Elastic constants C33 for a set of crystals of space group P-3m1

Using SIESTA 5.4.2 with WC, I obtained elastic constants C33 for 14 crystals of space group P-3m1. These are listed in the table. I derived the mean atomic mass from each formula. It is not a calculated result.

```json
[
  {"crystal": "CaMg2Bi2", "C33 (GPa)": 61.79, "mean atomic mass (u)": 101.3},
  {"crystal": "CdPb2Te3", "C33 (GPa)": 63.76, "mean atomic mass (u)": 151.6},
  {"crystal": "CaMg2Sb2", "C33 (GPa)": 68.23, "mean atomic mass (u)": 66.4},
  {"crystal": "Pb3Te2S", "C33 (GPa)": 69.73, "mean atomic mass (u)": 151.5},
  {"crystal": "Sn3Te2S", "C33 (GPa)": 72.16, "mean atomic mass (u)": 107.2},
  {"crystal": "CaMg2As2", "C33 (GPa)": 87.93, "mean atomic mass (u)": 47.7},
  {"crystal": "GeSn", "C33 (GPa)": 101.30, "mean atomic mass (u)": 95.7},
  {"crystal": "KTiS2", "C33 (GPa)": 147.29, "mean atomic mass (u)": 37.8},
  {"crystal": "CaMg2N2", "C33 (GPa)": 162.83, "mean atomic mass (u)": 23.3},
  {"crystal": "Mg3SeO2", "C33 (GPa)": 175.71, "mean atomic mass (u)": 30.6},
  {"crystal": "Mg3SO2", "C33 (GPa)": 240.77, "mean atomic mass (u)": 22.8},
  {"crystal": "Sr3ZrTi2O9", "C33 (GPa)": 302.64, "mean atomic mass (u)": 39.6},
  {"crystal": "YIn2N3", "C33 (GPa)": 313.60, "mean atomic mass (u)": 60.1},
  {"crystal": "ScInCu2O4", "C33 (GPa)": 357.23, "mean atomic mass (u)": 43.9}
]
```

I find the highest elastic constant C33 for ScInCu2O4 (357.23 GPa) and the lowest for CaMg2Bi2 (61.79 GPa). In most cases a higher mean atomic mass goes along with a lower elastic constant C33. An exception is YIn2N3: its mean atomic mass (60.1 u) is higher than that of KTiS2 (37.8 u), yet its elastic constant C33 (313.60 GPa) is higher than that of KTiS2 (147.29 GPa). The series CaMg2As2 87.93 GPa, CaMg2Sb2 68.23 GPa, CaMg2Bi2 61.79 GPa shows the elastic constant C33 falling at each step down the group.